## Maximum atomic spin moment and band gap of films that contain oxygen from calculation

Calculations with r2SCAN in the unnamed code supply the maximum atomic spin moment and band gap of 17 films that contain oxygen, and the table collects the results.

```
crystal,crystal structure,film,max. spin moment of an atom (μB),band gap (eV)
MgCuO3(0001),R-3,4.6 Å,0.5,0.0
Nb2Cu3O8(010),P-1,4.8 Å,0.7,1.1
Ba2CuP2O8(001),C2/m,19.8 Å,0.7,1.3
HfVO4(010),Cmmm,6.6 Å,0.9,0.1
Mg4NiO5(100),C2/m,4.3 Å,1.2,0.0
Ba3IrSO5(010),–,"12 Å, S at the surface",1.2,0.0
CaVO3(100),Pnma,10.6 Å,1.2,0.0
NbVO4(110),I4_1md,9.4 Å,1.5,0.4
VO2(101),rutile,7.2 Å,1.5,0.0
CrIn2TeO8(010),Cmmm,6.9 Å,1.8,0.4
Ba2FeBiO6(110),Fm-3m,5.8 Å,2.2,1.2
Cr2CuAg3O4(10-10),–,"10 Å, Cu at the surface",2.5,0.0
CrAg2O2(10-10),P-3m1,10.1 Å,2.5,0.0
TiCoO3(0001),R-3,14.0 Å,2.5,1.1
CoAs2O6(10-11),P-31m,12.1 Å,2.7,1.6
TiFeO3(10-11),R-3,8.3 Å,3.4,0.2
V2Mn2O7(010),C2/m,12.8 Å,4.0,0.7
```

Knowing the band gap of a crystal in this table tells us little about its maximum atomic spin moment, since the two are not related in any evident way.